For this part of the report, 17 crystals of three elements were calculated with PBEsol in VASP 6.6.1, and their density of states near the Fermi level and Poisson's ratio are given in the table.

```
crystal                    DOS within 0.2 eV of the Fermi level (states/eV per atom)  Poisson's ratio
Al2CoCu (Cmme)                                                                  0.12             0.26
SrCuP (P6_3/mmc)                                                                0.12             0.22
CdSnO2 (P4/mmm)                                                                 0.12             0.36
BaMgSi (P4/nmm)                                                                 0.13             0.23
GaIn2Bi3 (I-4m2)                                                                0.13             0.32
Sc3AlC (Pm-3m)                                                                  0.23             0.18
TaClF3 (cubic perovskite)                                                       0.35             0.36
BaMoO3 (cubic perovskite)                                                       0.37             0.29
Zr2BC (P-3m1)                                                                   0.41             0.26
SrPd2Si2 (I4/mmm)                                                               0.56             0.30
Nb2RuC (P6_3/mmc)                                                               0.62             0.35
ZrNiGe2 (P4/nmm)                                                                0.63             0.26
Y3Zn2Pd (P4/mmm)                                                                0.69             0.29
Y3Mg2Sn (P-3m1)                                                                 0.74             0.28
TaNbC2 (Imm2)                                                                   0.81             0.31
PtRhRu2 (I4/mmm)                                                                1.20             0.25
NaCaO2 (P4/mmm)                                                                 1.59             0.31
```

I looked for a link between Poisson's ratio and density of states near the Fermi level but found none that was clear in these data. The mean Poisson's ratio was 0.32 for the 3 crystals that contain oxygen and 0.28 for the remaining ones.